For 9 crystals that contain titanium we ran r2SCAN+D3(BJ)-ATM calculations in the unnamed plane-wave code. The table shows the resulting maximum zone-centre phonon frequency without LO shift and minimum direct gap. The mean atomic mass does not come out of the calculations but follows from the chemical formula.

```
crystal    structure  max. phonon at Γ, no LO shift (cm⁻¹)  minimum direct gap (eV)  mean atomic mass (u)
TiSiC2           R3m                                 774.9                    1.653                    25
Sr2TiO4       I4/mmm                                 568.9                    2.596                    41
BaTiO3           R3m                                 535.8                    3.171                    47
TiZnO3           R-3                                 709.5                    3.507                    32
TiSnO4         I-4m2                                 786.9                    3.149                    38
TiSiO4       P-42_1m                                 887.5                    2.035                    23
TiSiO4         I-4m2                                 815.2                    2.831                    23
Ti2AlCuO6         R3                                 733.0                    1.126                    28
CaTiO3          P4mm                                 660.4                    3.287                    27
```

The maximum zone-centre phonon frequency without LO shift ranges from 535.8 cm⁻¹ for BaTiO3 up to 887.5 cm⁻¹ for TiSiO4 (P-42_1m). On the whole, a higher mean atomic mass goes with a lower maximum zone-centre phonon frequency without LO shift in this table. Expect some exceptions. An example that breaks the pattern: TiSnO4 (mean atomic mass 38 u, maximum zone-centre phonon frequency without LO shift 786.9 cm⁻¹) and CaTiO3 (mean atomic mass 27 u, maximum zone-centre phonon frequency without LO shift 660.4 cm⁻¹). Although the mean atomic mass of TiSnO4 is higher, its maximum zone-centre phonon frequency without LO shift is higher. Crystals that contain silicon (3 of them) have a mean maximum zone-centre phonon frequency without LO shift of 825.9 cm⁻¹, whereas the other crystals average 665.8 cm⁻¹.